Computed electron affinity, band gap and ionisation energy of films with (11-20) faces

Using VASP and HSE03, we determined the electron affinity, band gap and ionisation energy of 17 films with (11-20) faces. The table summarizes these results. The calculations were carried out on structures relaxed with PBEsol.

| crystal | crystal structure | film | electron affinity (eV) | band gap (eV) | ionisation energy (eV) |
|---|---|---|---|---|---|
| Al4GaP5(11-20) | R3m | 5.8 Å | 5.1 | 0.884 | 5.944 |
| CdO(11-20) | wurtzite | 5.5 Å | 4.6 | 1.847 | 6.481 |
| ZnHgSe2(11-20) | P3m1 | 8.3 Å | 4.1 | 1.928 | 6.071 |
| Ge2SnSe2S(11-20) | P3m1 | 5.9 Å | 4.0 | 0.638 | 4.635 |
| GeSnTeSe(11-20) | R3m | 8.3 Å | 3.9 | 0.856 | 4.773 |
| Al2GaP2N(11-20) | P3m1 | 7.3 Å | 3.9 | 2.091 | 5.984 |
| NaCrS2(11-20) | P-3m1 | 7.0 Å | 3.9 | 1.238 | 5.107 |
| In2CS(11-20) | P3m1 | 3.8 Å | 3.8 | 1.629 | 5.409 |
| GaInSb2(11-20) | P3m1 | 8.9 Å | 3.7 | 1.327 | 5.022 |
| AgHF2(11-20) | R-3m | 7.4 Å | 3.6 | 3.598 | 7.199 |
| LiAlS2(11-20) | P3m1 | 11.3 Å | 3.4 | 3.196 | 6.615 |
| MgZnO2(11-20) | P3m1 | 8.2 Å | 3.2 | 3.361 | 6.568 |
| Zn2TeS(11-20) | P3m1 | 8.1 Å | 3.1 | 2.762 | 5.877 |
| CdPbSeS(11-20) | R3m | 6.1 Å | 3.0 | 2.565 | 5.530 |
| Tl3IBr2(11-20) | P-6m2 | 6.8 Å | 2.9 | 2.689 | 5.560 |
| Zn3BeSeS3(11-20) | P3m1 | 9.4 Å | 2.8 | 3.435 | 6.284 |
| Si2Ge(11-20) | P3m1 | 3.9 Å, H-capped | 2.7 | 2.680 | 5.389 |

Crystals with a higher ionisation energy mostly showed a larger band gap as well. One deviation concerned Al4GaP5(11-20) and Si2Ge(11-20). Although Al4GaP5(11-20) had the higher ionisation energy, with 5.944 eV against 5.389 eV, its band gap (0.884 eV) was smaller than that of Si2Ge(11-20) (2.680 eV). A mean band gap of 1.391 eV was found for the 3 crystals that contain germanium, and one of 2.325 eV for the rest.